Below are 11 crystals that contain gold with their formation energy and volume per atom, each calculated with PBE using GPAW 26.7.0.

| crystal | structure | formation energy (eV/atom) | volume per atom (Å³) |
|---|---|---|---|
| GaTl3Au2 | Fmm2 | −0.0255 | 24.983 |
| Cd2Ag4AuPd | R-3m | −0.0965 | 18.152 |
| CuAuSn | I4/mmm | −0.1055 | 18.800 |
| In3CuAu2 | P-3m1 | −0.1696 | 21.848 |
| InAuTeS | R3m | −0.2067 | 29.551 |
| K3NaAu8 | P3m1 | −0.3170 | 23.189 |
| Ag3AuCl4 | P-43m | −0.3276 | 27.723 |
| YCu4Au | F-43m | −0.3499 | 15.290 |
| Ca4Au2PbBi | R-3m | −0.7558 | 27.484 |
| BaZrAu2Se4 | Imm2 | −0.7871 | 31.815 |
| K2AuF4 | C2/m | −1.8903 | 18.489 |

- The volume per atom is largest for BaZrAu2Se4, with 31.815 Å³, and smallest for YCu4Au, with 15.290 Å³.
- Knowing the formation energy of a crystal here tells you little about its volume per atom.
- The 3 crystals that contain copper have a mean volume per atom of 18.646 Å³, and the others one of 25.173 Å³.

With PBE, expect volumes slightly above the measured values and therefore densities slightly below them. Whether all of these crystals can actually be made is not something these calculations tell us. Some exist only on paper.